**Point defects in crystals that contain oxygen: maximum atomic spin moment, gap between filled and empty levels and distance to the site's neighbours**

The table below lists the maximum atomic spin moment, gap between filled and empty levels and distance to the site's neighbours of 11 point defects in crystals that contain oxygen, calculated with r2SCAN in the unnamed code.

| crystal | crystal structure | defect | max. spin moment of an atom (μB) | gap between filled and empty levels (eV) | mean distance to neighbours (Å) |
|---|---|---|---|---|---|
| Tl2O | – | 11.1% N, sheet | 0.6 | 0.678 | 2.544 |
| Mg2SiO4 | P-3m1 | 12.5% Na | 0.1 | 0.000 | 2.228 |
| YScSi2O7 | C2 | Al-doped, cell of 33 atoms | 0.5 | 0.527 | 1.746 |
| Ta2O5 | Pmmn | 25% Mn | 1.8 | 0.339 | 1.908 |
| HfO2 | P4_2/nmc | Bi-doped, cell of 48 atoms | 0.2 | 0.406 | 2.175 |
| SiO2 | rutile | 25% Na | 0.7 | 0.000 | 2.142 |
| ZnCdO2 | Cm | 11.1% Mn, +3% biaxial strain in the (10-10) plane | 3.9 | 0.000 | 2.070 |
| CaV2O5 | Pmmn | In-doped, cell of 32 atoms | 0.8 | 0.226 | 1.961 |
| Zn3CdO4 | Pm | Ag-doped, −1.5% biaxial strain in the (001) plane, cell of 32 atoms | 0.3 | 0.207 | 2.186 |
| InAgO2 | R-3m | Cd-doped, cell of 28 atoms | 0.1 | 0.000 | 2.294 |
| SnO2 | Pbcn | Cd-doped, cell of 24 atoms | 0.3 | 0.158 | 2.169 |

In this table, the gap between filled and empty levels and the distance to the site's neighbours show no clear relation.